### A table of Fermi velocity, Poisson's ratio and lattice parameter a for crystals with the rock-salt structure

The table below lists the Fermi velocity, Poisson's ratio and lattice parameter a of 11 crystals with the rock-salt structure, calculated with AM05 in SIESTA. Unlike the other columns, the mean atomic mass comes from the chemical formula, not from the calculations.

```
crystal	mean Fermi velocity (×10⁵ m/s)	Poisson's ratio	mean atomic mass (u)	a (Å)
NbC	8.2	0.2250	52	4.4491
ZrC	5.6	0.2060	52	4.6694
TiC	5.6	0.2104	30	4.2947
SnSb	13.8	0.2869	120	6.1189
MoC	6.0	0.2946	54	4.3326
TaGe	6.0	0.3256	127	5.2065
TaC	9.8	0.2303	96	4.4349
VC	4.9	0.2155	31	4.1210
LaS	7.2	0.2881	85	5.8366
VN	4.5	0.2830	32	4.0832
TiN	7.4	0.2231	31	4.2138
```

Start with the extremes: the Poisson's ratio is highest for TaGe, at 0.3256, and lowest for ZrC, at 0.2060. Where the Poisson's ratio is higher, the mean atomic mass is usually higher too.

An exception is TiN: its Poisson's ratio is higher than that of ZrC (0.2231 against 0.2060), yet its mean atomic mass is lower (31 u against 52 u). MoC and SnSb also break the trend. Of the two, MoC has the higher Poisson's ratio, 0.2946 compared with 0.2869, yet its mean atomic mass, 54 u, is lower than that of SnSb, 120 u. Mean Poisson's ratio: 0.2303 for the 6 crystals that contain carbon, 0.2813 for all others. Compare SnSb and VN: the Poisson's ratio is almost equal (0.2869 against 0.2830), while the mean atomic mass is 120 u against 32 u. A series in which one element moves down its group shows the Poisson's ratio increasing at every step: VC 0.2155, NbC 0.2250, TaC 0.2303.